We have now calculated the band gaps for 18 crystals of space group Cm, using r2SCAN in VASP 6.6.1, and the results are collected in the table. For the geometry, we relied on structures relaxed earlier with LDA. We did not calculate the mean atomic mass. It is simply worked out from the formula.

| crystal | band gap (eV) | mean atomic mass (u) |
|---|---|---|
| MgCd2O3 | 0.9 | 49.52 |
| Sc2Cd3SiO8 | 1.6 | 41.66 |
| ScAl2N3 | 4.3 | 23.49 |
| Al2InN3 | 2.5 | 35.13 |
| AlIn4Sb2P3 | 0.0 | 82.27 |
| NaLaZr2O6 | 4.0 | 44.03 |
| Al2Cd3SiO8 | 1.5 | 39.09 |
| Ga2Cd3SiO8 | 1.3 | 45.20 |
| In2SbP | 0.0 | 95.59 |
| GaInSb2 | 0.3 | 107.02 |
| In2Cd3SiO8 | 0.6 | 51.64 |
| Ge5Te4S | 0.4 | 90.56 |
| TiZnTeO6 | 2.2 | 37.43 |
| AlGa3AsPN2 | 0.0 | 46.26 |
| MnPdSeO | 0.0 | 64.08 |
| Si10GeC | 0.0 | 30.46 |
| TaSiGe | 0.0 | 93.89 |
| GePbSe3 | 0.0 | 103.35 |

On the whole, the mean atomic mass goes down as the band gap goes up, although some crystals may not fit the trend. A case that breaks the pattern is MgCd2O3 next to Si10GeC. Its band gap is larger, 0.9 eV compared with 0.0 eV, and still its mean atomic mass is higher, 49.52 u compared with 30.46 u.